The table lists the density of states near the Fermi level, change in volume per atom and distance to the site's neighbours of 10 point defects in crystals that contain zirconium, calculated with r2SCAN in VASP 6.6.1.

| crystal | crystal structure | defect | DOS within 0.4 eV of the Fermi level (states/eV per atom) | change in volume (%) | mean distance to neighbours (Å) |
|---|---|---|---|---|---|
| Zr6In2Co | P-62m | 25% Mg | 1.07 | −0.2 | 3.130 |
| ZrAlCu | Imma | 12.5% Hf | 0.90 | −0.3 | 3.047 |
| ZrCo2 | cubic Laves | 25% Nb | 1.24 | −1.8 | 2.830 |
| ZrTi2TaSi8 | Pmm2 | 12.5% Sb | 0.44 | 6.7 | 2.705 |
| ZrMo2 | cubic Laves | 25% W | 0.54 | 0.4 | 2.697 |
| ZrHf6N7 | C2/m | 14.3% Cl | 0.27 | 7.9 | 2.625 |
| ZrHfC2 | P4/mmm | B-doped, cell of 32 atoms | 0.15 | 0.6 | 2.376 |
| ZrN | rock salt | 25% C | 0.28 | 2.0 | 2.309 |
| Zr2CS | P6_3/mmc | 25% Hf | 0.22 | −1.2 | 2.283 |
| ZrTi2N3 | Immm | 10% Mn | 0.37 | 0.5 | 2.232 |

The largest distance to the site's neighbours here belongs to Zr6In2Co with 25% Mg (3.130 Å), and the smallest to ZrTi2N3 with 10% Mn (2.232 Å). Where the distance to the site's neighbours is larger, the density of states near the Fermi level is usually higher too, although the relation is not strict. B-doped ZrHfC2 and ZrTi2N3 with 10% Mn run against this trend. The distance to the site's neighbours of B-doped ZrHfC2 is larger (2.376 Å versus 2.232 Å), while its density of states near the Fermi level is lower (0.15 states/eV per atom versus 0.37 states/eV per atom).